Using the unnamed code with r2SCAN, we calculated the density of states near the Fermi level, change in volume per atom and distance to the site's neighbours of 10 tungsten-doped crystals. Here are the numbers.

```
crystal   crystal structure                     defect  DOS within 0.4 eV of the Fermi level (states/eV per atom)  change in volume (%)  mean distance to neighbours (Å)
ZrOs2              P6_3/mmc  W-doped, cell of 36 atoms                                                       0.84                 −0.76                             3.05
Au5Sn                   R32  W-doped, cell of 24 atoms                                                       0.35                  0.35                             2.92
Ti6Ga2C              P4/mmm  W-doped, cell of 36 atoms                                                       0.91                 −0.42                             2.83
TaAl3                I4/mmm  W-doped, cell of 36 atoms                                                       0.17                 −0.63                             2.80
Ta2NbGe6               C222  W-doped, cell of 36 atoms                                                       0.31                 −0.50                             2.77
MoSi2                I4/mmm  W-doped, cell of 27 atoms                                                       0.09                  0.05                             2.61
FeNi3            Cu3Au type  W-doped, cell of 32 atoms                                                       0.66                  1.55                             2.54
Zr3HfCN3               Pmmm  W-doped, cell of 32 atoms                                                       0.27                 −0.99                             2.31
Hf8C5                  R-3m  W-doped, cell of 26 atoms                                                       0.33                 −1.65                             2.14
GaMo2C             P6_3/mmc  W-doped, cell of 32 atoms                                                       0.55                  0.01                             2.10
```

Comparing the change in volume per atom with the density of states near the Fermi level across the table shows no clear pattern.